Calculated change in volume per atom and substitution energy of iron-doped crystals that contain selenium

This table gives calculated values, not measured ones: the change in volume per atom and substitution energy of 8 iron-doped crystals that contain selenium, obtained with PET-OMat-S+D3(BJ) in UPET.

<table>
<tr><th>crystal</th><th>crystal structure</th><th>defect</th><th>change in volume (%)</th><th>substitution energy (eV)</th></tr>
<tr><td>Mo2Se3S</td><td>P3m1</td><td>Fe-doped, cell of 24 atoms</td><td>−1.18</td><td>1.885</td></tr>
<tr><td>WMoSe4</td><td>P-6m2</td><td>Fe-doped, cell of 24 atoms</td><td>−0.96</td><td>1.950</td></tr>
<tr><td>WMo3Se8</td><td>Pmm2</td><td>Fe-doped, cell of 24 atoms</td><td>−0.93</td><td>1.930</td></tr>
<tr><td>W4SeS7</td><td>P3m1</td><td>Fe-doped, cell of 48 atoms</td><td>−0.70</td><td>2.324</td></tr>
<tr><td>GaCuSe2</td><td>I-42d</td><td>Fe-doped, cell of 32 atoms</td><td>−0.68</td><td>1.053</td></tr>
<tr><td>AlGaIn2Se3S</td><td>P3m1</td><td>Fe-doped, cell of 32 atoms</td><td>−0.59</td><td>1.610</td></tr>
<tr><td>GaInSe2</td><td>P3m1</td><td>Fe-doped, cell of 32 atoms</td><td>−0.47</td><td>1.648</td></tr>
<tr><td>InCuSe2</td><td>I-42d</td><td>Fe-doped, cell of 32 atoms</td><td>0.56</td><td>0.597</td></tr>
</table>

In general, the change in volume per atom falls as the substitution energy rises, although not in every case. Fe-doped W4SeS7 departs from this tendency: its substitution energy is higher than that of Fe-doped Mo2Se3S (2.324 eV against 1.885 eV), yet its change in volume per atom is larger (−0.70 % against −1.18 %). The change in volume per atom ranges from −1.18 % for Fe-doped Mo2Se3S to 0.56 % for Fe-doped InCuSe2. The 3 crystals that contain indium have a mean change in volume per atom of −0.17 %, the others a mean of −0.89 %.

All defects carry no charge. Their energies assume that atoms are exchanged with the pure elements.